For 12 crystals that contain zinc I computed the band gap and effective electron mass with PBE+D3(BJ) in SIESTA. The table gives the results.

| crystal | structure | band gap (eV) | electron mass (mₑ) |
|---|---|---|---|
| ZnF2 | Pbcn | 4.01 | 0.425 |
| ZnSiN2 | Pna2_1 | 3.70 | 0.339 |
| ZnCd3Cl8 | C2/m | 3.68 | 0.371 |
| Mg2ZnO3 | P-3m1 | 3.15 | 0.302 |
| MgZn6CdS8 | P-42m | 2.23 | 0.179 |
| ZnPbI4 | P3m1 | 1.55 | 0.449 |
| MgZn3O4 | Amm2 | 1.48 | 0.229 |
| MgZn3O4 | P-43m | 1.44 | 0.213 |
| MgZn7O8 | Cm | 1.21 | 0.191 |
| ZnIn2Se4 | Aem2 | 0.90 | 0.101 |
| ZnIn2Se4 | I-42m | 0.85 | 0.100 |
| ZnIn2TeSe3 | Cm | 0.63 | 0.094 |

Broadly, the effective electron mass rises with the band gap across the table, though not in every case. One exception is ZnSiN2: its band gap is larger than that of ZnPbI4 (3.70 eV against 1.55 eV), yet its effective electron mass is smaller (0.339 mₑ against 0.449 mₑ).